### Crystals that contain aluminium: minimum direct gaps

The 13 crystals that contain aluminium in this table are compared by minimum direct gaps. The calculations used HISS+SOC and were run in the unnamed code. Before these calculations, the structures had been relaxed with a different method, r2SCAN. The mean atomic mass is not a calculated result. It follows directly from the chemical formula.

```
crystal     structure  mean atomic mass (u)  minimum direct gap (eV)
AlGa4P4N          R3m                 44.38                    1.369
AlGaSbP          P3m1                 62.36                    0.940
Al2SbAs        Pmn2_1                 62.66                    1.627
AlGa3InN5         R3m                 42.10                    2.673
AlGa3InP5         R3m                 50.58                    2.317
AlGa3InSb5        R3m                 95.98                    0.455
AlAgTe2         I-42d                 97.51                    2.247
Al5Sb2As3        Imm2                 60.32                    1.573
Hf2AlPt2Sb      I-42d                149.31                    1.301
AlAgSe2         I-42d                 73.20                    2.732
Al5SbAs3P         R3m                 51.24                    1.617
AlGa3InAs5        R3m                 72.56                    1.105
Al2CuAgTe4        I-4                 91.97                    2.250
```

No crystal in the table exceeds the minimum direct gap of AlAgSe2, which is 2.732 eV, and none falls below that of AlGa3InSb5, which is 0.455 eV. Here the minimum direct gap and the mean atomic mass do not vary together in any recognizable way. The minimum direct gap decreases at each step of the series AlGa3InN5 2.673 eV, AlGa3InP5 2.317 eV, AlGa3InAs5 1.105 eV, AlGa3InSb5 0.455 eV, in which only one element changes, moving down a group of the periodic table. Of the crystals in the table, 3 contain silver. Their mean minimum direct gap is 2.410 eV, against 1.498 eV for the remaining crystals.